### Calculated shear modulus and volume per atom for crystals that contain aluminium

Below are 13 crystals that contain aluminium with their shear modulus and volume per atom, each calculated with r2SCAN using VASP.

| crystal | shear modulus (GPa) | volume per atom (Å³) |
|---|---|---|
| Al2CuAgO4 (P-6m2) | 71.9 | 10.5 |
| AlIn2N3 (Immm) | 124.5 | 11.3 |
| InAlN2 (P-4m2) | 85.2 | 12.8 |
| Al3Cu (Cu3Au type) | 44.6 | 14.7 |
| Al10WMo (P312) | 108.6 | 15.1 |
| NbAl (Cmmm) | 74.0 | 16.8 |
| Al2AsP (Pmn2_1) | 48.7 | 21.6 |
| AlGa3SbP3 (Amm2) | 47.5 | 22.4 |
| AlGa2SbP2 (P3m1) | 45.9 | 23.0 |
| AlTlAsP (P3m1) | 33.2 | 25.0 |
| Sc3AlGe (Pm-3m) | 43.5 | 25.1 |
| CsAlS2 (C2/c) | 8.7 | 31.3 |
| AlIn2Bi3 (P3m1) | 19.1 | 36.4 |

- AlIn2N3 has the highest shear modulus in the table (124.5 GPa), and CsAlS2 has the lowest (8.7 GPa).
- Volume per atom and shear modulus mostly move in opposite directions here.
- One exception: Al10WMo has a larger volume per atom than Al2CuAgO4 (15.1 Å³ against 10.5 Å³), while its shear modulus is higher (108.6 GPa against 71.9 GPa).
- Al2AsP and Al3Cu also deviate. The volume per atom of Al2AsP is larger (21.6 Å³ against 14.7 Å³), but its shear modulus, 48.7 GPa, is higher than the 44.6 GPa of Al3Cu.